### Table of band gaps for crystals that contain arsenic

For 10 crystals that contain arsenic, we calculated the band gaps with PBE0, using the unnamed plane-wave code, and collect the results in the following table. No calculation is needed for the mean atomic mass, which follows from the formula.

| crystal | mean atomic mass (u) | band gap (eV) |
|---|---|---|
| AlAs (wurtzite) | 51.0 | 3.1 |
| GaAl3As4 (Amm2) | 56.3 | 2.6 |
| GaAlAs2 (R3m) | 61.6 | 2.3 |
| Ga3BAs4 (Amm2) | 65.0 | 1.6 |
| Ga3BAs4 (Pmm2) | 65.0 | 1.9 |
| CdGeAs2 (I-42d) | 83.7 | 1.0 |
| TlAsS2 (P2_1/c) | 85.9 | 2.9 |
| InAs (zinc blende) | 94.9 | 0.9 |
| InAs (wurtzite) | 94.9 | 0.9 |
| CdSnAs2 (I-42d) | 95.2 | 0.7 |

Looking down the table, one sees that the mean atomic mass mostly runs opposite to the band gap: crystals with a larger band gap usually have a lower mean atomic mass. TlAsS2 is an exception to this trend: its band gap is larger than that of Ga3BAs4 (Amm2) (2.9 eV against 1.6 eV), yet its mean atomic mass is higher (85.9 u against 65.0 u). Of all entries, AlAs shows the largest band gap, at 3.1 eV, while CdSnAs2 shows the smallest band gap, at 0.7 eV.